# Electron affinity, ionisation energy and band gap across a set of films that contain phosphorus

Here are the electron affinity, ionisation energy and band gap I got for 16 films that contain phosphorus. All values were calculated in VASP 6.6.1 with HSE06+D3(BJ). Before these runs, the structures had already been relaxed with PBEsol.

| crystal | crystal structure | film | electron affinity (eV) | ionisation energy (eV) | band gap (eV) |
|---|---|---|---|---|---|
| In3SbP2(100) | I-4m2 | 6.5 Å | 4.4 | 5.041 | 0.655 |
| In3Sb2P(010) | Imm2 | 20.1 Å | 4.0 | 4.915 | 0.874 |
| In2B2SbP3(11-20) | – | 7 Å, Sb at the surface | 4.0 | 5.033 | 0.986 |
| AlTlAsP(11-20) | P3m1 | 6.2 Å | 4.5 | 5.580 | 1.048 |
| AlB3As2P2(010) | Cm | 8.5 Å | 4.5 | 5.553 | 1.068 |
| Al5Sb2P3(100) | I-4m2 | 8.1 Å | 4.1 | 5.358 | 1.275 |
| AlGa3As2P2(11-20) | R3m | 9.8 Å | 4.2 | 5.657 | 1.470 |
| GaInSbP(11-20) | R3m | 8.5 Å | 3.7 | 5.240 | 1.579 |
| Na3AlP2(001) | Ibam | 6.7 Å | 2.8 | 4.445 | 1.620 |
| BP(10-10) | wurtzite | 5.5 Å | 4.2 | 5.943 | 1.704 |
| AgP2(100) | P2_1/c | 11.3 Å | 2.6 | 4.360 | 1.761 |
| Al5As4P(100) | Imm2 | 8.0 Å | 4.0 | 5.932 | 1.883 |
| GaInAsP(11-20) | P3m1 | 8.1 Å | 3.5 | 5.591 | 2.115 |
| Al2PN(11-20) | R3m | 6.9 Å | 3.5 | 5.729 | 2.228 |
| AlGaSbP(11-20) | P3m1 | 4.1 Å | 3.6 | 5.888 | 2.264 |
| AlGaPN(11-20) | P3m1 | 3.5 Å | 2.8 | 6.301 | 3.551 |

AlGaPN(11-20) had the largest band gap in the table (3.551 eV), and In3SbP2(100) had the smallest band gap (0.655 eV). There was a general tendency for a larger band gap to go with a smaller electron affinity.

One exception was AlGaSbP(11-20): its band gap was larger than that of AgP2(100) (2.264 eV against 1.761 eV), yet its electron affinity was larger (3.6 eV against 2.6 eV). Another exception was AlGa3As2P2(11-20). Its band gap of 1.470 eV was larger than the 0.874 eV of In3Sb2P(010), but its electron affinity, 4.2 eV, was larger than the 4.0 eV of In3Sb2P(010).